Crystals that contain bismuth, computed elastic constant C12, volume per atom and shear modulus

The table holds calculated elastic constant C12, volume per atom and shear modulus of 11 crystals that contain bismuth. Method: PET-OMat-S. Program: UPET.

| crystal | C12 (GPa) | volume per atom (Å³) | shear modulus (GPa) |
|---|---|---|---|
| AlPd6BBi (P-6) | 119 | 15.4 | 30.0 |
| CaFeCoBi2 (I-4m2) | 52 | 23.0 | 17.1 |
| Sr3BiP (P-6m2) | 30 | 43.4 | 5.6 |
| In5Bi2Sb3 (R3m) | 25 | 38.0 | 13.4 |
| Nb2BiAsS4 (P-3m1) | 69 | 20.9 | 29.8 |
| Lu2BiSb (R-3m) | 31 | 29.4 | 29.4 |
| K3VBi2O9 (P4/mmm) | 38 | 14.5 | 67.9 |
| Ag2Au3Bi (R32) | 76 | 19.9 | 20.7 |
| InBiTe2 (R-3m) | 10 | 35.0 | 13.9 |
| InNi2BiSb2 (R3m) | 53 | 22.1 | 19.4 |
| Li4CuAgBi2 (R3m) | 30 | 18.7 | 14.6 |

Sorted by volume per atom, the crystals show a mostly falling shear modulus. A crystal with a larger volume per atom usually has a lower shear modulus. Lu2BiSb and Li4CuAgBi2 break the trend. The volume per atom is larger for Lu2BiSb (29.4 Å³) than for Li4CuAgBi2 (18.7 Å³). The shear modulus is higher for Lu2BiSb (29.4 GPa) than for Li4CuAgBi2 (14.6 GPa).